## Computed density, transverse speed of sound and Poisson's ratio of crystals of the Cu3Au type

The table below gives the density, transverse speed of sound and Poisson's ratio of 12 crystals of the Cu3Au type, all calculated with AM05 in VASP.

| crystal | density (g/cm³) | transverse speed of sound (km/s) | Poisson's ratio |
|---|---|---|---|
| Co3Pt | 13.253 | 2.985 | 0.2860 |
| Au3Pd | 17.828 | 1.378 | 0.4120 |
| MnPt3 | 18.442 | 2.456 | 0.3098 |
| ScIn3 | 7.301 | 1.968 | 0.3077 |
| CoPt3 | 19.211 | 2.382 | 0.3213 |
| NiPt3 | 19.265 | 2.314 | 0.3324 |
| GaIr3 | 19.137 | 2.286 | 0.3545 |
| MnNi3 | 8.948 | 3.470 | 0.2730 |
| InIr3 | 18.912 | 2.283 | 0.3438 |
| ScPt3 | 17.033 | 2.551 | 0.2903 |
| ScGa3 | 6.364 | 2.716 | 0.2629 |
| NiAu3 | 17.618 | 1.372 | 0.4145 |

The density ranges from 6.364 g/cm³ for ScGa3 to 19.265 g/cm³ for NiPt3. On the whole, the Poisson's ratio is higher where the density is higher. CoPt3 and NiAu3 go against this. The density of CoPt3 is higher (19.211 g/cm³ against 17.618 g/cm³), but its Poisson's ratio is lower (0.3213 against 0.4145). NiPt3 and Au3Pd do not fit the tendency either. With 19.265 g/cm³, the density of NiPt3 is higher than the 17.828 g/cm³ of Au3Pd, but the Poisson's ratio of NiPt3 is lower, at 0.3324 against 0.4120. The 3 crystals that contain scandium have a mean density of 10.233 g/cm³. For the others the mean is 16.957 g/cm³.